# Volume per atom and density of crystals that contain nitrogen

For this table I ran UPET with PET-MAD-S 1.6+D3(BJ) on 11 crystals that contain nitrogen and took their volume per atom and density from the output. The column with the mean atomic mass is taken from the formula, not from the calculations.

| crystal | volume per atom (Å³) | density (g/cm³) | mean atomic mass (u) |
|---|---|---|---|
| Zr2TiSnN4Cl4 (Fmm2) | 19.24 | 3.93 | 45.6 |
| YGaN2 (P3m1) | 14.71 | 5.27 | 46.7 |
| YInN2 (Cm) | 13.40 | 7.18 | 57.9 |
| SiGeN2O (Cc) | 12.64 | 3.80 | 28.9 |
| Si3GeSn2N8 (Pm) | 12.35 | 4.86 | 36.2 |
| AlGaInN3 (P3m1) | 12.27 | 5.72 | 42.3 |
| Zn4SiGeSn2N8 (P1) | 11.96 | 6.18 | 44.5 |
| B4AsN3 (P-6m2) | 11.91 | 2.79 | 20.0 |
| AlBPN (R3m) | 11.32 | 3.03 | 20.7 |
| Ti4AlN3 (P6_3/mmc) | 11.11 | 4.87 | 32.6 |
| Li3N (P6_3/mmc) | 8.05 | 1.80 | 8.7 |

Zr2TiSnN4Cl4 comes out on top in volume per atom at 19.24 Å³, while Li3N sits at the bottom with 8.05 Å³. There is a loose tendency for crystals with a larger volume per atom to have a higher mean atomic mass too. SiGeN2O and Zn4SiGeSn2N8 don't fit the trend. Although SiGeN2O has the larger volume per atom (12.64 Å³ versus 11.96 Å³), its mean atomic mass is lower: 28.9 u against 44.5 u. Zr2TiSnN4Cl4 is another exception: its volume per atom is larger than that of YInN2 (19.24 Å³ against 13.40 Å³), yet its mean atomic mass is lower (45.6 u against 57.9 u). The 3 crystals that contain tin have a mean volume per atom of 14.52 Å³. For the others it is 11.93 Å³. Zn4SiGeSn2N8 and B4AsN3 have nearly the same volume per atom (11.96 Å³ and 11.91 Å³), but their mean atomic masses differ clearly: 44.5 u and 20.0 u.

Keep in mind that a calculation like this does not show whether each crystal can be made, and a few exist only on paper.